## Results for crystals that contain tin: longitudinal speed of sound and Poisson's ratio

Below are calculated values of the longitudinal speed of sound and Poisson's ratio for 9 crystals that contain tin. The method is rev-vdW-DF2, and the program is VASP.

```
crystal            longitudinal speed of sound (km/s)  Poisson's ratio
CoRu2Sn (Heusler)                                5.18             0.35
Mg2CdSnO4 (Pm)                                   5.23             0.33
SnS (NiAs type)                                  3.93             0.31
FeRu2Sn (Heusler)                                5.62             0.31
SnSe (NiAs type)                                 3.54             0.30
SnSe (rock salt)                                 3.91             0.25
Sn2TeSe (P4/mmm)                                 3.67             0.25
Sn3Te2Se (P-3m1)                                 3.65             0.24
SnS (Pnma)                                       3.44             0.24
```

The Poisson's ratio averages 0.26 over the 4 crystals that contain selenium. Over the rest it averages 0.31. The table shows a link between the two properties. A higher longitudinal speed of sound mostly comes with a higher Poisson's ratio. Compare FeRu2Sn with CoRu2Sn. The longitudinal speed of sound is higher for FeRu2Sn (5.62 km/s) than for CoRu2Sn (5.18 km/s). Still, the Poisson's ratio of FeRu2Sn is lower, at 0.31 against 0.35.